The following table lists 8 crystals of four elements together with their density, effective hole mass and mean nearest-neighbour distance, values that were obtained from PW91 calculations carried out in SIESTA. The mean atomic mass listed in the table is not a result of the calculations but follows directly from the chemical formula.

| crystal | structure | density (g/cm³) | mean atomic mass (u) | hole mass (mₑ) | mean nearest-neighbour distance (Å) |
|---|---|---|---|---|---|
| YTi2CuO6 | Pmn2_1 | 5.0 | 34 | 5.2 | 1.9298 |
| Sc2AlBiO6 | R32 | 5.6 | 42 | 4.1 | 1.9751 |
| Cs2CaHgF6 | Fm-3m | 5.3 | 62 | 1.6 | 2.4661 |
| Sr2ScTaO6 | P4/mmm | 6.1 | 50 | 1.5 | 2.1487 |
| Li2ZrNiO4 | C2/m | 4.7 | 28 | 1.4 | 2.0702 |
| Cs3CdPb2F9 | P-3m1 | 5.6 | 73 | 1.2 | 2.5350 |
| SrZrAl2O6 | P4/mmm | 5.3 | 33 | 0.8 | 1.9989 |
| MgCd4Te2Se3 | R3m | 5.0 | 97 | 0.2 | 2.7134 |

Broadly speaking, the effective hole mass falls as the mean nearest-neighbour distance rises in this set, so that crystals with a larger mean nearest-neighbour distance mostly show a smaller effective hole mass. An exception can be seen in Cs2CaHgF6 compared with SrZrAl2O6, since Cs2CaHgF6 has a larger mean nearest-neighbour distance (2.4661 Å as opposed to 1.9989 Å) but a larger effective hole mass (1.6 mₑ as opposed to 0.8 mₑ). Although the mean nearest-neighbour distance of Sc2AlBiO6 (1.9751 Å) is almost identical to that of SrZrAl2O6 (1.9989 Å), the two differ markedly in effective hole mass, with 4.1 mₑ against 0.8 mₑ. The largest effective hole mass in the table is found for YTi2CuO6, namely 5.2 mₑ, and the smallest for MgCd4Te2Se3, namely 0.2 mₑ.